This table contains 6 crystals of space group P4/nmm that contain carbon with their minimum optical phonon frequency, elastic constant C11 and lattice parameter c, calculated with MACE-MPA-0 in MACE 0.3.16.

| crystal | min. optical phonon at Γ (cm⁻¹) | C11 (GPa) | c (Å) |
|---|---|---|---|
| HfTiC2 | 125.77 | 496.45 | 9.00 |
| NbMoC | 125.92 | 471.68 | 7.74 |
| NbVC | 157.22 | 472.28 | 7.42 |
| TiVC | 190.97 | 438.85 | 7.36 |
| NbWC | 116.82 | 487.28 | 7.81 |
| HfTaC2 | 111.21 | 632.34 | 9.10 |

The data show a general tendency for lattice parameter c to increase as elastic constant C11 increases. One exception: elastic constant C11 is 472.28 GPa for NbVC and 471.68 GPa for NbMoC, while lattice parameter c is 7.42 Å for NbVC and 7.74 Å for NbMoC, so the lattice parameter c of NbVC is smaller despite its higher elastic constant C11. Elastic constant C11: maximum 632.34 GPa for HfTaC2, minimum 438.85 GPa for TiVC.